Table of band gap and electron affinity for films that contain phosphorus

Here are 7 films that contain phosphorus. For each one we give the band gap and electron affinity, calculated with LDA in CP2K. The structures used here come from an earlier relaxation with PBEsol.

| crystal | crystal structure | film | band gap (eV) | electron affinity (eV) |
|---|---|---|---|---|
| AlInP2(11-20) | P3m1 | 14.0 Å | 1.198 | 4.3 |
| Al4InAs2P3(100) | Imm2 | 6.0 Å | 0.229 | 5.2 |
| B2PN(11-20) | P3m1 | 7.2 Å | 0.967 | 4.2 |
| AlGaPN(11-20) | P3m1 | 7.0 Å | 1.214 | 4.2 |
| Ga5As4P(11-20) | R3m | 7.9 Å | 0.948 | 4.1 |
| AlIn2Sb2P(010) | Cm | 6.6 Å | 0.290 | 4.9 |
| Al2In2As3P(010) | Cm | 10.3 Å | 0.842 | 4.4 |

The band gap spans a range from 0.229 eV for Al4InAs2P3(100) to 1.214 eV for AlGaPN(11-20). Crystals with a larger band gap tend to have a smaller electron affinity. Compare AlInP2(11-20) with Ga5As4P(11-20). The band gap is 1.198 eV for AlInP2(11-20) and 0.948 eV for Ga5As4P(11-20). By the tendency, you would expect the opposite of what we find: the electron affinity of AlInP2(11-20) is larger, 4.3 eV against 4.1 eV. Among the crystals that contain indium, 4 in all, the mean band gap is 0.640 eV. Among the others it is 1.043 eV.